## Calculated density of states near the Fermi level, surface energy and work function of films with (001) faces

Below are the density of states near the Fermi level, surface energy and work function of 8 films with (001) faces. These were computed, not measured. We used LDA as run in GPAW.

```json
[
  {"crystal": "TiSi(001)", "crystal structure": "Pnma", "film": "7.4 Å", "DOS within 0.2 eV of the Fermi level (states/eV per atom)": 1.0, "surface energy (J/m²)": 2.8, "work function (eV)": 4.29},
  {"crystal": "HfSi(001)", "crystal structure": "Pnma", "film": "5.2 Å", "DOS within 0.2 eV of the Fermi level (states/eV per atom)": 0.9, "surface energy (J/m²)": 2.7, "work function (eV)": 4.38},
  {"crystal": "MnSe(001)", "crystal structure": "rock salt", "film": "10.2 Å", "DOS within 0.2 eV of the Fermi level (states/eV per atom)": 0.8, "surface energy (J/m²)": 0.5, "work function (eV)": 4.34},
  {"crystal": "W(001)", "crystal structure": "bcc", "film": "11.0 Å", "DOS within 0.2 eV of the Fermi level (states/eV per atom)": 0.8, "surface energy (J/m²)": 4.4, "work function (eV)": 4.40},
  {"crystal": "WSiGe(001)", "crystal structure": "Cmcm", "film": "6.9 Å", "DOS within 0.2 eV of the Fermi level (states/eV per atom)": 0.7, "surface energy (J/m²)": 2.2, "work function (eV)": 4.58},
  {"crystal": "VO2(001)", "crystal structure": "P4_2/mnm", "film": "6.8 Å", "DOS within 0.2 eV of the Fermi level (states/eV per atom)": 0.6, "surface energy (J/m²)": 1.6, "work function (eV)": 4.72},
  {"crystal": "TiVSi4(001)", "crystal structure": "P2/c", "film": "8.7 Å", "DOS within 0.2 eV of the Fermi level (states/eV per atom)": 0.6, "surface energy (J/m²)": 2.3, "work function (eV)": 4.87},
  {"crystal": "AuSn2(001)", "crystal structure": "I4/mmm", "film": "6.5 Å", "DOS within 0.2 eV of the Fermi level (states/eV per atom)": 0.5, "surface energy (J/m²)": 0.4, "work function (eV)": 4.67}
]
```

The work function was largest for TiVSi4(001) (4.87 eV) and smallest for TiSi(001) (4.29 eV). Work function and density of states near the Fermi level tended to move in opposite directions. A larger work function usually came with a lower density of states near the Fermi level. The tendency failed for TiVSi4(001) and AuSn2(001). TiVSi4(001) had a larger work function (4.87 eV against 4.67 eV). But its density of states near the Fermi level of 0.6 states/eV per atom was higher than the 0.5 states/eV per atom of AuSn2(001).